Using r2SCAN+D3(BJ)-ATM in the unnamed plane-wave code, we calculated the electron affinity, ionisation energy and band gap of 9 films with (110) faces, which the table below summarizes.

```
crystal        crystal structure              film  electron affinity (eV)  ionisation energy (eV)  band gap (eV)
C(110)                   diamond  18.9 Å, H-capped                    0.59                   2.948           2.36
K2O(110)            antifluorite             4.5 Å                    1.06                   2.263           1.21
Rb2Se(110)          antifluorite             5.7 Å                    1.19                   3.236           2.04
Sr2ZnAsP(110)             Cmc2_1            12.2 Å                    1.68                   2.708           1.02
ScAlN2(110)               P4/mmm            19.3 Å                    2.33                   3.733           1.41
Sc3InN4(110)              P4/mmm             4.6 Å                    2.45                   3.911           1.46
Ca2Ge3O8(110)               C2/m            10.3 Å                    3.09                   6.846           3.76
HfSiO4(110)             I4_1/amd             7.0 Å                    3.30                   8.180           4.88
CuBSe2(110)                I-42d             3.7 Å                    3.66                   5.825           2.16
```

Of the crystals in the table, HfSiO4(110) has the largest band gap (4.88 eV) and Sr2ZnAsP(110) the smallest band gap (1.02 eV). Crystals with a larger band gap tend to have a higher ionisation energy as well. The trend does not hold for C(110) and Sc3InN4(110). Although the band gap of C(110) is larger (2.36 eV compared with 1.46 eV), its ionisation energy is lower, at 2.948 eV against 3.911 eV. The 3 crystals that contain oxygen have a mean band gap of 3.28 eV, compared with 1.74 eV for the others.